# Point defects in crystals that contain lead, with calculated defect formation energy and maximum shift of a host atom

Listed here are 13 point defects in crystals that contain lead together with their defect formation energy and maximum shift of a host atom. The values were computed with PBE in GPAW.

```json
[
  {"crystal": "CaPbB4C4", "crystal structure": "I422", "defect": "Ca-on-Pb antisite, cell of 40 atoms", "defect formation energy (eV)": -3.710, "max. shift of a host atom (Å)": 0.1},
  {"crystal": "Si3GePb3C5", "crystal structure": "P3m1", "defect": "Ge-on-Pb antisite (site 2 of 3), cell of 36 atoms", "defect formation energy (eV)": -2.196, "max. shift of a host atom (Å)": 0.3},
  {"crystal": "Au2Pb", "crystal structure": "cubic Laves", "defect": "Au vacancy, cell of 23 atoms", "defect formation energy (eV)": 0.535, "max. shift of a host atom (Å)": 0.1},
  {"crystal": "Si2Pb3C3", "crystal structure": "–", "defect": "Pb vacancy (next to 3 C), sheet, cell of 31 atoms", "defect formation energy (eV)": 0.781, "max. shift of a host atom (Å)": 0.4},
  {"crystal": "GePb", "crystal structure": "zinc blende", "defect": "H interstitial, cell of 33 atoms", "defect formation energy (eV)": 0.825, "max. shift of a host atom (Å)": 0.5},
  {"crystal": "Sn2Pb3SeS4", "crystal structure": "Cm", "defect": "Pb vacancy (site 3 of 3), cell of 29 atoms", "defect formation energy (eV)": 1.545, "max. shift of a host atom (Å)": 0.3},
  {"crystal": "Pb3Te2Se", "crystal structure": "P-3m1", "defect": "Pb vacancy (next to 3 Se and 3 Te), cell of 23 atoms", "defect formation energy (eV)": 2.017, "max. shift of a host atom (Å)": 0.2},
  {"crystal": "Si10Ge12SnPb", "crystal structure": "P1", "defect": "Ge vacancy (site 6 of 12), cell of 23 atoms", "defect formation energy (eV)": 2.268, "max. shift of a host atom (Å)": 2.0},
  {"crystal": "Pb2SeS", "crystal structure": "R-3m", "defect": "Pb interstitial, cell of 29 atoms", "defect formation energy (eV)": 2.562, "max. shift of a host atom (Å)": 1.3},
  {"crystal": "PbIF", "crystal structure": "–", "defect": "I vacancy, sheet, cell of 23 atoms", "defect formation energy (eV)": 2.586, "max. shift of a host atom (Å)": 0.2},
  {"crystal": "Mg2SnPb3S6", "crystal structure": "P3m1", "defect": "Mg vacancy (site 1 of 2), cell of 35 atoms", "defect formation energy (eV)": 2.663, "max. shift of a host atom (Å)": 0.4},
  {"crystal": "Ti2SnPb3O9", "crystal structure": "Pm", "defect": "Pb vacancy (site 3 of 3), cell of 29 atoms", "defect formation energy (eV)": 3.683, "max. shift of a host atom (Å)": 0.6},
  {"crystal": "PbSe", "crystal structure": "rock salt", "defect": "Se-on-Pb antisite, cell of 32 atoms", "defect formation energy (eV)": 3.770, "max. shift of a host atom (Å)": 0.0}
]
```

The values of the defect formation energy and of the maximum shift of a host atom appear unrelated in this table. Of all entries, the Se-on-Pb antisite in PbSe has the highest defect formation energy (3.770 eV) and the Ca-on-Pb antisite in CaPbB4C4 the lowest (−3.710 eV). Defect energies are for neutral defects, with atoms exchanged against the pure elements.